Below are the formation energy, density and volume per atom of 12 crystals that contain nickel. The values come from PBE calculations done in VASP, not from measurement. The mean atomic mass is listed for reference and follows from the formula, not from any calculation.

| crystal | structure | formation energy (eV/atom) | density (g/cm³) | mean atomic mass (u) | volume per atom (Å³) |
|---|---|---|---|---|---|
| NiRuSiGe | P2_1 | -0.421 | 8.284 | 65 | 13.1 |
| NiPt | P3m1 | -0.021 | 15.500 | 127 | 13.6 |
| Fe3NiP4 | Pm | -0.588 | 6.297 | 44 | 11.5 |
| ZnNiBi2 | P-3m1 | -0.017 | 10.049 | 136 | 22.4 |
| NiSnAs2 | R3m | -0.022 | 5.781 | 82 | 23.5 |
| CrNi4 | I4/m | -0.009 | 8.759 | 57 | 10.9 |
| Mg2Ni3P | R-3m | -0.493 | 5.445 | 43 | 13.0 |
| CoNi2Cu | Cmmm | 0.061 | 8.935 | 60 | 11.1 |
| Al5Ni3Cu2 | C2/m | -0.456 | 5.440 | 44 | 13.4 |
| Ni2CuSn | Ama2 | -0.119 | 9.239 | 75 | 13.5 |
| NiCu2Pt | Cmmm | -0.031 | 12.347 | 95 | 12.8 |
| Zr6NiTe2 | P-62m | -0.594 | 7.446 | 96 | 21.3 |

The density and the mean atomic mass broadly follow each other in this table: where one is higher, the other is mostly higher. An example that does not fit is CrNi4, whose density (8.759 g/cm³) is higher than that of NiSnAs2 (5.781 g/cm³), although its mean atomic mass (57 u) is lower than that of NiSnAs2 (82 u). Although the atoms of NiSnAs2 are heavier than those of CrNi4, each one occupies 23.5 Å³ compared with 10.9 Å³. Since density is mean atomic mass over volume per atom, this larger volume is what makes NiSnAs2 the less dense crystal. CoNi2Cu and Zr6NiTe2 are another exception. CoNi2Cu has the higher density (8.935 g/cm³ against 7.446 g/cm³), yet its mean atomic mass is lower than that of Zr6NiTe2 (60 u against 96 u). The lower density of Zr6NiTe2 comes from the room its atoms take up. The volume per atom is 21.3 Å³ for Zr6NiTe2 and 11.1 Å³ for CoNi2Cu, and this outweighs the heavier atoms of Zr6NiTe2, because density is mean atomic mass divided by volume per atom.